**Results for crystals with the fluorite structure: minimum optical phonon frequency and lattice parameter a**

The table lists minimum optical phonon frequency and lattice parameter a for 13 crystals with the fluorite structure, calculated with PET-OMat-S in UPET 0.3.1.

| crystal | min. optical phonon at Γ (cm⁻¹) | a (Å) |
|---|---|---|
| SrCl2 | 126.77 | 7.046 |
| AgSn2 | 64.93 | 6.792 |
| AuSn2 | 92.19 | 6.787 |
| CuSn2 | 99.33 | 6.498 |
| IrSn2 | 134.59 | 6.432 |
| TaAl2 | 242.53 | 6.276 |
| TiSi2 | 235.95 | 5.938 |
| SrH2 | 608.71 | 5.874 |
| NiMo2 | 162.54 | 5.740 |
| RuSi2 | 270.81 | 5.678 |
| CuRu2 | 108.89 | 5.644 |
| NiCu2 | 182.27 | 5.463 |
| LuH2 | 979.94 | 5.015 |

The highest minimum optical phonon frequency in the table belongs to LuH2 (979.94 cm⁻¹), the lowest to AgSn2 (64.93 cm⁻¹). The data show a tendency for minimum optical phonon frequency to decrease as lattice parameter a increases: entries with a larger lattice parameter a mostly have a lower minimum optical phonon frequency.

Compared with CuRu2, TaAl2 has a larger lattice parameter a (6.276 Å against 5.644 Å) but a higher minimum optical phonon frequency (242.53 cm⁻¹ against 108.89 cm⁻¹), contrary to the tendency. The comparison of SrH2 with NiCu2 runs against the tendency too: lattice parameter a is 5.874 Å for SrH2 and 5.463 Å for NiCu2, so SrH2 has the larger lattice parameter a, but minimum optical phonon frequency is 608.71 cm⁻¹ for SrH2 and 182.27 cm⁻¹ for NiCu2, which makes it higher for SrH2. The lattice parameter a of TiSi2 (5.938 Å) is close to that of SrH2 (5.874 Å), while their minimum optical phonon frequencies are 235.95 cm⁻¹ and 608.71 cm⁻¹.